Here we compare 16 crystals of the NiAs type. We calculate their density of states near the Fermi level and Fermi velocity with r2SCAN+rVV10, using VASP. Before these calculations, we relax the crystal structures with PBEsol. The column of mean atomic mass needs no calculation. We read it off the formula.

| crystal | mean atomic mass (u) | DOS within 0.2 eV of the Fermi level (states/eV per atom) | mean Fermi velocity (×10⁵ m/s) |
|---|---|---|---|
| ZrN | 52.6 | 0.305 | 6.29 |
| MoC | 54.0 | 0.361 | 3.68 |
| MoP | 63.5 | 0.405 | 6.29 |
| CoGe | 65.8 | 0.536 | 5.20 |
| NiAs | 66.8 | 0.473 | 6.38 |
| FePd | 81.1 | 0.920 | 3.62 |
| ScTe | 86.3 | 0.691 | 3.52 |
| CrSb | 86.9 | 0.403 | 5.46 |
| NiSb | 90.2 | 0.448 | 7.23 |
| CoSb | 90.3 | 0.587 | 5.43 |
| NiTe | 93.1 | 0.585 | 4.97 |
| CoTe | 93.3 | 0.661 | 3.81 |
| WN | 98.9 | 0.375 | 8.44 |
| RhTe | 115.3 | 0.565 | 5.20 |
| PdTe | 117.0 | 0.483 | 5.91 |
| CoBi | 134.0 | 0.741 | 4.70 |

Where the density of states near the Fermi level is higher, the Fermi velocity tends to be lower. CoSb and MoC break the tendency. The density of states near the Fermi level is higher for CoSb (0.587 states/eV per atom, against 0.361 states/eV per atom), while the Fermi velocity is higher for CoSb (5.43 ×10⁵ m/s, against 3.68 ×10⁵ m/s). WN has the highest Fermi velocity in the table, 8.44 ×10⁵ m/s, and ScTe has the lowest Fermi velocity, 3.52 ×10⁵ m/s.